We consider here 8 crystals of space group P-6m2 that contain selenium, whose lattice parameter a and density of states near the Fermi level were computed with rVV10 in the unnamed code and are listed in the table that follows. Unlike the other columns, the mean atomic mass is fixed by the formula alone and was not calculated.

| crystal | a (Å) | mean atomic mass (u) | DOS within 0.2 eV of the Fermi level (states/eV per atom) |
|---|---|---|---|
| MoSnSe4 | 3.595 | 88 | 0.32 |
| NbMoSe4 | 3.441 | 84 | 0.49 |
| GePbSe2 | 3.947 | 109 | 0.18 |
| ReMoSe4 | 3.382 | 100 | 0.67 |
| KGaSeS | 3.654 | 55 | 0.57 |
| TaFeTe2Se2 | 3.544 | 108 | 0.62 |
| CdGeSe2 | 4.231 | 86 | 0.49 |
| HgPbSe2 | 4.369 | 141 | 0.22 |

The density of states near the Fermi level and the lattice parameter a broadly move in opposite directions: where the one is higher, the other is usually smaller. Compare KGaSeS with NbMoSe4. With 0.57 states/eV per atom against 0.49 states/eV per atom, KGaSeS has a higher density of states near the Fermi level, yet its lattice parameter a of 3.654 Å is larger than the 3.441 Å of NbMoSe4. For the other crystals the mean lattice parameter a is 3.949 Å, while for the 3 that contain molybdenum it is 3.473 Å. The extremes of lattice parameter a are found in HgPbSe2 (4.369 Å) and ReMoSe4 (3.382 Å).